**Point defects in crystals that contain silicon, computed maximum atomic spin moment and gap between filled and empty levels**

Below are the maximum atomic spin moment and gap between filled and empty levels of 7 point defects in crystals that contain silicon, each obtained from an mBJ calculation in VASP. Before these calculations, each structure was relaxed with HSE06.

```
crystal,crystal structure,defect,max. spin moment of an atom (μB),gap between filled and empty levels (eV)
CdSiP2,I-42d,"Ti-doped, cell of 40 atoms",1.4,0.936
Si3Sn3N8,C2,"Sn vacancy (site 2 of 2), cell of 27 atoms",0.6,1.903
Si3N4,P6_3/m,"Ir-doped, cell of 42 atoms",0.6,1.064
MgSiN2,Pna2_1,"Ge-doped, cell of 32 atoms",0.4,1.401
SiN2,Pa-3,"Se-doped, cell of 24 atoms",0.4,1.080
SiO2,P4_12_12,"H-doped, cell of 48 atoms",0.3,5.792
Si5SnN8,Pm,"N vacancy (site 4 of 8), cell of 27 atoms",0.2,0.908
```

No trend links the gap between filled and empty levels to the maximum atomic spin moment among the listed crystals. The largest gap between filled and empty levels belongs to H-doped SiO2, at 5.792 eV. The smallest gap between filled and empty levels belongs to the N vacancy in Si5SnN8, at 0.908 eV.